Calculations with r2SCAN in the unnamed plane-wave code gave the formation energy, maximum atomic spin moment and density of 7 crystals of space group Fmmm. The table shows the results.

```
crystal,formation energy (eV/atom),max. spin moment of an atom (μB),density (g/cm³)
Mn3CuO4,-1.5266,3.2,5.37
MnCu3O4,-1.0341,3.3,5.81
NiCu3O4,-0.8368,0.6,6.21
Fe2Co3Ni3,-0.0846,3.0,8.83
Al2Ni3Pt3,-0.6362,0.6,13.01
Fe2Co3Pt3,-0.2180,3.3,13.83
Cr2Pd3Pt3,-0.2490,3.3,14.23
```

The formation energy tends to follow the density. When the density is higher, the formation energy is mostly higher. Cr2Pd3Pt3 and Fe2Co3Ni3 break the pattern. The density is 14.23 g/cm³ for Cr2Pd3Pt3 and 8.83 g/cm³ for Fe2Co3Ni3. The formation energy is −0.2490 eV/atom for Cr2Pd3Pt3 and −0.0846 eV/atom for Fe2Co3Ni3, so that of Cr2Pd3Pt3 is lower. Among these crystals, 3 contain oxygen. Their mean formation energy is −1.1325 eV/atom. For the rest it is −0.2969 eV/atom.